## Table of minimum direct gaps: crystals with the wurtzite structure

For 7 crystals with the wurtzite structure, the table shows minimum direct gaps. These are results of revTPSS calculations run in VASP. Before these calculations, each structure was relaxed using PBEsol. The column of mean atomic mass needs no calculation, only the formula.

| crystal | minimum direct gap (eV) | mean atomic mass (u) |
|---|---|---|
| AlN | 4.14 | 20.5 |
| SiC | 3.89 | 20.0 |
| GeC | 2.86 | 42.3 |
| ZnS | 2.43 | 48.7 |
| AgI | 1.57 | 117.4 |
| GaAs | 0.58 | 72.3 |
| SiSn | 0.23 | 73.4 |

On the whole, the minimum direct gap is smaller where the mean atomic mass is higher. One exception: AlN has a higher mean atomic mass than SiC, 20.5 u against 20.0 u, but a larger minimum direct gap, 4.14 eV against 3.89 eV. The smallest minimum direct gap is that of SiSn, 0.23 eV. The largest is that of AlN, 4.14 eV.